We calculated the mean nearest-neighbour distance and density of 9 crystals that contain hafnium with PET-OMAD-S in UPET 0.3.1. The table gives the values. No calculation was needed for the mean atomic mass, which followed from the formula.

```
crystal             mean nearest-neighbour distance (Å)  mean atomic mass (u)  density (g/cm³)
Hf3SiGe2N8 (Pm)                                  1.8707                  58.6              6.9
HfTiO4 (P2_1)                                    1.9782                  48.4              7.7
HfMo2CN2 (P3m1)                                  2.1584                  68.4             10.8
Zr3Hf3TiN7 (I4mm)                                2.2061                  68.2             10.0
ZrHfPb2O6 (P4/mmm)                               2.2285                  78.0              9.2
HfCu (Cm)                                        2.6039                 121.0             12.2
HfSi (rock salt)                                 2.6467                 103.3              9.3
Hf4InAg (C2/m)                                   3.0079                 156.1             12.5
HfPb2 (Cmcm)                                     3.0892                 197.6             13.4
```

Of the crystals in the table, HfPb2 had the highest density, at 13.4 g/cm³, and Hf3SiGe2N8 the lowest density, at 6.9 g/cm³. Crystals with a higher density mostly had a higher mean atomic mass as well. Against this tendency, HfMo2CN2 had a higher density than HfSi (10.8 g/cm³ against 9.3 g/cm³) but a mean atomic mass that was lower (68.4 u against 103.3 u). Since density is mean atomic mass over volume per atom, the larger volume per atom of HfSi (18.540 Å³, compared with 10.522 Å³ for HfMo2CN2) made it the less dense of the two despite its heavier atoms.